The table below lists the elastic constant C11 and density of 6 crystals of space group P4/mmm, calculated with r2SCAN in the unnamed plane-wave code.

```
crystal    C11 (GPa)  density (g/cm³)
NbW3          443.64             16.4
GaRh5P        325.53             10.5
NbAl          319.90              6.0
LaSc2S4Cl      96.37              2.8
LaSc2S4Br      92.88              3.1
LaSc2S4I       89.30              3.3
```

There is a general tendency for the elastic constant C11 to be higher when the density is higher. Against this tendency, the elastic constant C11 of LaSc2S4I is lower than that of LaSc2S4Cl, 89.30 GPa as opposed to 96.37 GPa, even though LaSc2S4I has the higher density of the two (3.3 g/cm³ as opposed to 2.8 g/cm³).